Crystals of space group Cc that contain oxygen, with calculated density, shear modulus and minimum optical phonon frequency

Each row holds one of 13 crystals of space group Cc that contain oxygen. The columns give the density, shear modulus and minimum optical phonon frequency, calculated with MACE-MPA-0 in MACE.

```
crystal    density (g/cm³)  shear modulus (GPa)  min. optical phonon at Γ (cm⁻¹)
SiCO4                  2.6                 48.9                               48
Na4GeO3                2.8                 21.1                               62
YAlO3                  3.6                 40.3                              138
Mg2SiGeO6              3.7                 68.0                              130
YMg2NbO6               4.0                 32.9                               95
Mg2SiSnO6              4.0                 48.0                               98
AlInO3                 4.1                 38.5                               97
Ti2N2O                 4.4                 90.8                              173
Mg2HfSiO6              5.0                 49.8                              111
YNbZn2O6               5.0                 27.8                               66
ZrTiN2O                5.1                 74.6                              147
In2PbO4                6.1                 14.4                               15
ReMoO5                 7.1                 53.5                               79
```

In most cases, the crystal with the higher minimum optical phonon frequency also has the higher shear modulus. Some pairs break this pattern. YAlO3 and ReMoO5 go against this tendency. YAlO3 has the higher minimum optical phonon frequency of the two (138 cm⁻¹ against 79 cm⁻¹). Yet its shear modulus is lower (40.3 GPa against 53.5 GPa).